Computed distance to the site's neighbours and change in volume per atom for a set of indium-doped crystals

The table below gives the distance to the site's neighbours and change in volume per atom for 10 indium-doped crystals. All values were obtained from PBE calculations carried out in CP2K 2026.2.

| crystal | crystal structure | defect | mean distance to neighbours (Å) | change in volume (%) |
|---|---|---|---|---|
| SnPbSeS | R3m | In-doped, cell of 28 atoms | 3.03 | -1.6 |
| SnPbSe2 | R-3m | In-doped, cell of 28 atoms | 3.05 | -0.9 |
| SnTe | I4/mmm | In-doped, +1% biaxial strain in the (001) plane, cell of 32 atoms | 3.20 | -0.1 |
| LiHgP | R3m | In-doped, +3% biaxial strain in the (111) plane, cell of 24 atoms | 2.67 | 0.5 |
| CdF2 | fluorite | In-doped, cell of 24 atoms | 2.29 | 0.8 |
| Cd2TeSe | P-4m2 | In-doped, cell of 32 atoms | 2.85 | 1.0 |
| Ge | P6_3/mmc | In-doped, cell of 36 atoms | 2.62 | 1.1 |
| Si3Ge2 | R-3m | In-doped, cell of 30 atoms | 2.58 | 1.5 |
| SiGe | wurtzite | In-doped, cell of 36 atoms | 2.59 | 1.6 |
| SiGe2C | P-4m2 | In-doped, cell of 32 atoms | 2.52 | 1.9 |

Of all entries, the change in volume per atom is largest for In-doped SiGe2C, at 1.9 %, and smallest for In-doped SnPbSeS, at -1.6 %. A larger change in volume per atom is, for most of the crystals, accompanied by a smaller distance to the site's neighbours. For In-doped SiGe and In-doped CdF2 the trend is reversed: In-doped SiGe has the larger change in volume per atom of the two (1.6 % against 0.8 %), while its distance to the site's neighbours is larger (2.59 Å against 2.29 Å).